Density, volume per atom and band gap of crystals that contain oxygen

The table lists density, volume per atom and band gap for 12 crystals that contain oxygen, calculated with PBEsol in Quantum ESPRESSO 7.5.

```
crystal    structure  density (g/cm³)  volume per atom (Å³)  band gap (eV)
PbO        CsCl type             11.8                15.708            0.0
Ba2ZnReO6      Fm-3m              7.9                13.152            0.0
Ba2ZrTaO6     P4/mmm              7.6                14.091            0.0
Hf2SiGeO8      I-4m2              7.2                11.189            4.8
NaLiTa2O6      Fm-3m              6.6                12.225            2.3
BaGeO3          R-3m              6.6                12.959            2.0
Zr3GeO8         R-3m              6.3                10.418            2.2
NbAlSe2O2       Cmmm              5.6                15.238            0.0
ZrHfTi2O8         P2              5.4                12.686            2.8
Ca2TiSnO6     P4/mmm              4.7                12.196            1.8
Ca4CoNiO6       C2/m              4.3                11.920            0.0
LiVO3            R-3              3.7                 9.614            2.6
```

Among the 3 crystals that contain germanium, the mean band gap is 3.0 eV. Among the others it is 1.1 eV. A smaller volume per atom is mostly found in crystals whose band gap is larger. Compare BaGeO3 and Ca4CoNiO6: the band gap is larger for BaGeO3 (2.0 eV, against 0.0 eV), but the volume per atom is larger (12.959 Å³, against 11.920 Å³).